The 6 crystals of space group R3m in the table were treated with PBE+D3(BJ) in VASP 6.6.1, and their effective hole mass, density, effective electron mass and volume per atom are given as calculated.

```
crystal,hole mass (mₑ),density (g/cm³),electron mass (mₑ),volume per atom (Å³)
Bi2Sb2Te2Se3S,0.16,6.92,0.135,28.44
Ga4Se3S,0.26,4.81,0.136,23.63
WTeSe,0.96,9.79,0.425,22.07
LiPNF,1.58,2.66,0.576,11.09
WMoS4,0.65,6.54,0.607,17.27
Sc4SbAs3Te4Se8,0.16,5.64,0.633,24.58
```

- Crystals with a larger effective hole mass tend to have a smaller volume per atom.
- One departure from this trend concerns WTeSe and WMoS4. Although the effective hole mass of WTeSe is larger (0.96 mₑ versus 0.65 mₑ), its volume per atom is larger (22.07 Å³ versus 17.27 Å³).
- A mean volume per atom of 25.03 Å³ is found for the 3 crystals that contain tellurium, compared with 17.33 Å³ for all others.
- At the top of the volume per atom scale stands Bi2Sb2Te2Se3S with 28.44 Å³, at the bottom LiPNF with 11.09 Å³.